### Crystals that contain tantalum: density and mean nearest-neighbour distance

Listed below are 12 crystals that contain tantalum with their density and mean nearest-neighbour distance. These are calculated values, obtained with SevenNet-0 in SevenNet. The column for mean atomic mass requires no calculation, since it follows from the formula.

\begin{tabular}{lrrrr}
\hline
crystal & structure & mean atomic mass (u) & density (g/cm³) & mean nearest-neighbour distance (Å) \\
\hline
Ta2WMo & Immm & 160.4 & 15.6 & 2.7746 \\
TaRuSi & Ima2 & 103.4 & 11.6 & 2.5328 \\
Ta2CS & R-3m & 101.5 & 12.2 & 2.3073 \\
HfTaCN & P4/mmm & 96.4 & 13.9 & 2.2440 \\
Ta2WSi6 & C222 & 79.4 & 9.2 & 2.5648 \\
ZrTaC2 & P4/mmm & 74.0 & 10.2 & 2.2893 \\
ScTaPb2O6 & Fm-3m & 73.6 & 8.8 & 2.1907 \\
TaAgO3 & R-3c & 67.4 & 8.9 & 2.1054 \\
LaTaO4 & P2/c & 64.0 & 7.5 & 2.0160 \\
Ta2PdO6 & Cmmm & 62.7 & 8.4 & 1.9884 \\
YTaO4 & Cmmm & 55.6 & 6.7 & 2.0431 \\
TaSbO5 & I4mm & 54.7 & 4.8 & 1.9110 \\
\hline
\end{tabular}

Crystals with a higher mean atomic mass tend, on the whole, to have a larger mean nearest-neighbour distance as well. An exception can be seen in Ta2CS, whose mean atomic mass (101.5 u) is higher than that of Ta2WSi6 (79.4 u), while its mean nearest-neighbour distance (2.3073 Å) is smaller than that of Ta2WSi6 (2.5648 Å).